Calculated values of band gaps: crystals of space group R3m

The table lists the band gaps of 18 crystals of space group R3m, calculated with revPBE in Quantum ESPRESSO. Before these calculations, the structures had been relaxed using PBEsol. Unlike the other columns, the mean atomic mass is fixed by the formula and was not calculated.

```
crystal     band gap (eV)  mean atomic mass (u)
Ta3AlRu8            0.000                 114.9
Cs2TeI3Cl3          1.954                  97.8
SiPb2C2             0.000                  93.3
Rb2TeI3Cl3          1.901                  87.3
Ta3AlNi8            0.000                  86.6
In2AsP              0.179                  83.9
MgSnAs2             0.000                  73.2
Zn2PI               1.006                  72.2
BiFeO3              0.000                  62.6
AlIn3P4             1.164                  61.9
Ga2AsP              1.109                  61.3
InBP2               0.000                  46.9
KMoSO               0.000                  45.8
InCuO3              0.000                  45.3
YSc2InN4            0.809                  43.7
Al2AsP              1.428                  40.0
Si3Ge               0.584                  39.2
B2PN                0.286                  16.7
```

Along the series Al2AsP 1.428 eV, Ga2AsP 1.109 eV, In2AsP 0.179 eV, in which one element is replaced by the next down its group, the band gap falls at each step. In this table there is no clear relation between the band gap and the mean atomic mass. Averaged over the 3 crystals that contain iodine, the band gap is 1.620 eV, compared with 0.371 eV for the others.